## Calculated minimum direct gaps of crystals that contain tantalum

For 10 crystals that contain tantalum, the table reports the minimum direct gaps as calculated with HSEsol in VASP. A separate method, r2SCAN, supplies the relaxed crystal structures used here. The mean atomic mass listed here derives from the formula and needs no calculation.

| crystal | structure | minimum direct gap (eV) | mean atomic mass (u) |
|---|---|---|---|
| TaNb2VO10 | Pm | 3.21 | 41 |
| YScTaNbO8 | P2 | 5.41 | 45 |
| YTaO4 | Cmmm | 4.19 | 56 |
| Ba2ScTaO6 | Fm-3m | 4.57 | 60 |
| Ta2O5 | C2/c | 4.78 | 63 |
| Ba2YTaO6 | Fm-3m | 4.86 | 64 |
| Ba2TaInO6 | Fm-3m | 5.81 | 67 |
| Ba2LaTaO6 | R-3 | 5.15 | 69 |
| BaTaNO2 | P4/mmm | 1.41 | 73 |
| YTaPb2O6 | Pmm2 | 3.51 | 78 |

Ba2TaInO6 shows the largest minimum direct gap in the table, at 5.81 eV, while BaTaNO2 shows the smallest minimum direct gap, at 1.41 eV. No clear pattern connects the mean atomic masses in this table with the minimum direct gaps.